In this example, Quantum ESPRESSO 7.5 and PBE+D3(BJ) were used to calculate the band gaps for 12 crystals with the zinc-blende structure, and the results are collected in the table below. One detail to keep in mind is that the crystal structures were relaxed with PBEsol before these calculations were made. Strictly speaking, the mean atomic mass is not a result of these calculations but a value that follows from the formula.

```
crystal  band gap (eV)  mean atomic mass (u)
ZnS               2.21                  48.7
CdSe              0.59                  95.7
AlN               3.31                  20.5
BP                1.23                  20.9
GaN               1.79                  41.9
BN                4.48                  12.4
GaP               1.59                  50.3
InSb              0.00                 118.3
InP               0.64                  72.9
BeTe              1.91                  68.3
BAs               1.18                  42.9
BSb               0.74                  66.3
```

As a general pattern, the mean atomic mass tends to be lower where the band gap is larger. Some crystals may not follow it. Not every pair follows it. Compare BeTe and BAs: the band gap of BeTe is 1.91 eV, that of BAs is 1.18 eV, but for the mean atomic mass we find 68.3 u for BeTe and 42.9 u for BAs, so the mean atomic mass of BeTe is higher. For a further exception, take ZnS and BP. You would expect ZnS, with the larger band gap of 2.21 eV against 1.23 eV, to follow the trend. Its mean atomic mass, however, is higher: 48.7 u for ZnS compared with 20.9 u for BP. If we average separately, the 3 crystals that contain nitrogen reach a mean band gap of 3.19 eV, and the rest reach 1.12 eV. The largest band gap belongs to BN, at 4.48 eV. At the other end sits InSb, whose band gap of 0.00 eV is the smallest in the table. Here is a series in which only one element moves down its group: BN 4.48 eV, BP 1.23 eV, BAs 1.18 eV, BSb 0.74 eV. The band gap drops with each step. A general point about PBE+D3(BJ): its band gaps are usually smaller than those found in measurements.